### Computed mean nearest-neighbour distance, formation energy and density for crystals of space group P-3m1 that contain selenium

Each of the 10 crystals of space group P-3m1 that contain selenium below appears with its mean nearest-neighbour distance, formation energy and density. The values come from calculations with PET-OMat-S in UPET 0.3.1.

```
crystal,mean nearest-neighbour distance (Å),formation energy (eV/atom),density (g/cm³)
Hf2SeN2,2.289,-1.708,10.19
Ni2SeS,2.429,-0.239,6.58
HgPt2Se3,2.563,-0.359,10.31
MnZnSe2,2.705,-0.398,5.82
Mg3TeSe2,2.814,-1.068,4.35
MgSn2Se2S,2.859,-0.672,5.05
CdPb2SeS2,2.915,-0.519,7.20
Pb3SeS2,3.031,-0.555,7.55
Bi2SbSe3,3.040,-0.126,7.80
Pb3TeSe2,3.146,-0.511,7.90
```

The formation energy and the density show no clear relation in this table. Of all entries, Bi2SbSe3 shows the highest formation energy (-0.126 eV/atom), while Hf2SeN2 shows the lowest (-1.708 eV/atom).